Each row is one of 11 point defects in crystals that contain copper, with its calculated change in volume per atom and distance to the site's neighbours. The method was HSEsol, and the program was the unnamed code.

```
crystal,crystal structure,defect,change in volume (%),mean distance to neighbours (Å)
GaCuO2,Pna2_1,12.5% Al,-0.87,1.761
CuBC4N4,P-43m,"Al-doped, cell of 40 atoms",-1.61,1.826
GaCuSe2,I-42d,"O-doped, cell of 40 atoms",-1.82,2.281
BaCu6As2,P4/mmm,"P-doped, cell of 36 atoms",-0.62,2.327
InCuSe2,I-42d,"Co-doped, cell of 40 atoms",-1.62,2.417
Cu2GeS3,Imm2,"Cd-doped, cell of 30 atoms",3.16,2.492
Cu3Pd,Cu3Au type,"Au-doped, cell of 32 atoms",0.53,2.616
Cu3AsSe4,I-42m,6.67% Cd,2.15,2.625
Cu3Ge,P6_3/mmc,"Ag-doped, cell of 24 atoms",2.28,2.664
InCuTe2,I-42d,"Ag-doped, cell of 32 atoms",1.38,2.729
Cu2AuPd6Sn3,Pmmm,25% Ga,1.35,2.798
```

- Sort the rows by distance to the site's neighbours, and the change in volume per atom mostly rises along with it.
- Cu2AuPd6Sn3 with 25% Ga breaks the tendency. With 2.798 Å, its distance to the site's neighbours is larger than the 2.492 Å of Cd-doped Cu2GeS3. Its change in volume per atom of 1.35 % is smaller than the 3.16 % of Cd-doped Cu2GeS3.
- No crystal in the table exceeds Cu2AuPd6Sn3 with 25% Ga in distance to the site's neighbours, at 2.798 Å. None falls below GaCuO2 with 12.5% Al, at 1.761 Å.